Minimum direct gap, mean nearest-neighbour distance and effective electron mass of crystals that contain rubidium

Below are the minimum direct gap, mean nearest-neighbour distance and effective electron mass of 6 crystals that contain rubidium. They were calculated with r2SCAN+D4. The program was the unnamed code.

```
crystal	structure	minimum direct gap (eV)	mean nearest-neighbour distance (Å)	electron mass (mₑ)
RbAsF6	R-3	6.7	1.8898	0.87
RbPF6	R-3	8.7	1.7817	0.57
RbLiBrF	R3m	4.9	2.6334	0.47
RbLiBrCl	R3m	5.0	2.8888	0.43
RbLiIBr	R3m	4.2	3.0889	0.37
Rb4Br3Cl	Im-3m	5.0	3.5213	0.34
```

In most cases, the crystal with the larger mean nearest-neighbour distance has the smaller effective electron mass. Compare RbAsF6 with RbPF6. The mean nearest-neighbour distance is larger for RbAsF6 (1.8898 Å against 1.7817 Å). The effective electron mass is larger for RbAsF6 (0.87 mₑ against 0.57 mₑ). This runs against the tendency.